Exercise: comparing surface energy and ionisation energy across films that contain phosphorus

Here are 11 films that contain phosphorus together with their surface energy and ionisation energy. These values are calculated, not measured: the method is PBEsol, and the program is Quantum ESPRESSO 7.5.

```
crystal         crystal structure    film  surface energy (J/m²)  ionisation energy (eV)
Ga2In3P5(100)                  C2  18.0 Å                  1.101                    4.68
In3As2P(100)                 Imm2   8.5 Å                  0.576                    5.02
Ga3AsP2(010)                 Imm2   5.8 Å                  0.915                    5.13
Ga5As3P2(010)                  Cm   5.9 Å                  0.798                    5.15
GaIn2P3(11-20)               P3m1  10.1 Å                  0.687                    5.23
Al2BP3(100)                 I-4m2   3.6 Å                  0.777                    5.29
Ga2PN(11-20)                  R3m   7.0 Å                  0.566                    5.32
Ga5P4N(100)                  Imm2   5.6 Å                  0.913                    5.34
Ga2InP3(110)               Cmc2_1   7.7 Å                  0.686                    5.54
Al2GaP3(100)                I-4m2   5.8 Å                  1.025                    5.59
GaPO4(100)                    I-4   9.9 Å                  0.898                    8.51
```

If we sort the crystals by ionisation energy, the surface energy values come out in no recognisable order.